Table of minimum direct gap, effective hole mass, density and mean nearest-neighbour distance for crystals of space group P3m1

This table holds 15 crystals of space group P3m1. Each row gives the minimum direct gap, effective hole mass, density and mean nearest-neighbour distance, calculated with r2SCAN+rVV10 in the unnamed plane-wave code.

| crystal | minimum direct gap (eV) | hole mass (mₑ) | density (g/cm³) | mean nearest-neighbour distance (Å) |
|---|---|---|---|---|
| GeBi3SbSe7 | 0.51 | 0.3 | 6.930 | 2.846 |
| GeBiSb3Se7 | 0.32 | 0.2 | 6.231 | 2.822 |
| W2MoTe6 | 1.01 | 1.3 | 8.759 | 2.722 |
| ZnPbSe2 | 1.64 | 0.5 | 6.118 | 2.563 |
| Ga3InSe4 | 1.13 | 0.3 | 5.177 | 2.497 |
| YGaP2 | 1.42 | 1.3 | 3.597 | 2.454 |
| WMo3SeS7 | 1.19 | 1.0 | 5.834 | 2.415 |
| Al2AsP | 2.55 | 0.4 | 3.079 | 2.393 |
| Ga2AsP | 1.46 | 0.2 | 4.791 | 2.380 |
| GaB2SbAs2 | 0.54 | 0.2 | 5.590 | 2.145 |
| Ga5InN6 | 1.17 | 0.6 | 6.336 | 1.953 |
| Ga3AlN4 | 2.80 | 0.6 | 5.478 | 1.920 |
| YAlBN3 | 2.34 | 0.9 | 4.176 | 1.785 |
| Si3SnO8 | 3.85 | 2.2 | 2.378 | 1.625 |
| Si3GeO8 | 5.42 | 1.8 | 2.224 | 1.609 |

At the top of the minimum direct gap scale stands Si3GeO8, with 5.42 eV. At the bottom stands GeBiSb3Se7, with 0.32 eV. As a rule, a higher density comes with a smaller minimum direct gap. The rule is a tendency, not a law.

An exception is ZnPbSe2 against Ga3InSe4. Its density is higher (6.118 g/cm³ against 5.177 g/cm³), yet its minimum direct gap is larger (1.64 eV against 1.13 eV). The 3 crystals that contain antimony have a mean minimum direct gap of 0.46 eV. The others have a mean of 2.17 eV.